### Electron affinity and minimum direct gap computed for a set of films with (11-20) faces

This table gives computed electron affinity and minimum direct gap for 11 films with (11-20) faces. The calculations used PBE as implemented in VASP 6.6.1.

| crystal | crystal structure | film | electron affinity (eV) | minimum direct gap (eV) |
|---|---|---|---|---|
| Ga2AsN(11-20) | R3m | 5.5 Å | 4.59 | 0.6 |
| CaGa2P2(11-20) | P6_3/mmc | 3.9 Å | 3.16 | 0.7 |
| AlInSbAs(11-20) | P3m1 | 10.9 Å | 4.14 | 0.8 |
| Si2GeSnC2(11-20) | P3m1 | 3.5 Å | 4.06 | 0.9 |
| MgZnCdO3(11-20) | P3m1 | 7.9 Å | 4.25 | 0.9 |
| GaSb(11-20) | wurtzite | 8.8 Å | 3.83 | 1.1 |
| Zn3Cd2TeS4(11-20) | R3m | 6.1 Å | 3.85 | 1.8 |
| ZnCd2S3(11-20) | P3m1 | 6.1 Å | 4.03 | 1.9 |
| NaSbSeS(11-20) | R3m | 4.1 Å | 2.86 | 2.0 |
| AlBiO3(11-20) | R3c | 8.1 Å | 2.40 | 2.9 |
| NaYF4(11-20) | R-3m | 5.9 Å | 2.12 | 5.9 |

The electron affinity reaches its maximum of 4.59 eV for Ga2AsN(11-20). Its minimum, 2.12 eV, belongs to NaYF4(11-20). Crystals with a larger electron affinity tend to have a smaller minimum direct gap. The trend is not strict. Compare ZnCd2S3(11-20) with CaGa2P2(11-20). The electron affinity is larger for ZnCd2S3(11-20) (4.03 eV against 3.16 eV). The minimum direct gap is larger for ZnCd2S3(11-20) (1.9 eV against 0.7 eV).